**Computed values: longitudinal speed of sound, transverse speed of sound, density and elastic constant C33 of crystals of space group P-6m2**

The table covers 9 crystals of space group P-6m2. Its columns give the longitudinal speed of sound, transverse speed of sound, density and elastic constant C33, computed with PET-OMat-S in UPET 0.3.1.

```
crystal   longitudinal speed of sound (km/s)  transverse speed of sound (km/s)  density (g/cm³)  C33 (GPa)
Nb5MoN6                                8.127                               4.5             8.27      595.4
ScV2BrN2                               6.693                               4.1             5.31      366.4
ZrTa4N5                                6.602                               3.9            13.14      703.8
Hf2W3N5                                5.793                               3.1            14.85      586.6
ZrTiInC                                5.716                               3.4             6.53      221.2
Ti2PI                                  5.460                               3.3             5.56      169.5
NiPtRu2                                5.347                               2.7            13.89      412.6
Cr3Ge2                                 4.749                               3.1             7.07      153.8
ScIn3C3                                4.493                               2.0             5.51      112.7
```

On the whole, a crystal with a higher density also has a higher elastic constant C33. This is a tendency, not a law. Compare Cr3Ge2 and ScV2BrN2. Cr3Ge2 has the higher density, 7.07 g/cm³ against 5.31 g/cm³. But its elastic constant C33, 153.8 GPa, is lower than the 366.4 GPa of ScV2BrN2. The highest density belongs to Hf2W3N5, with 14.85 g/cm³. The lowest density belongs to ScV2BrN2, with 5.31 g/cm³.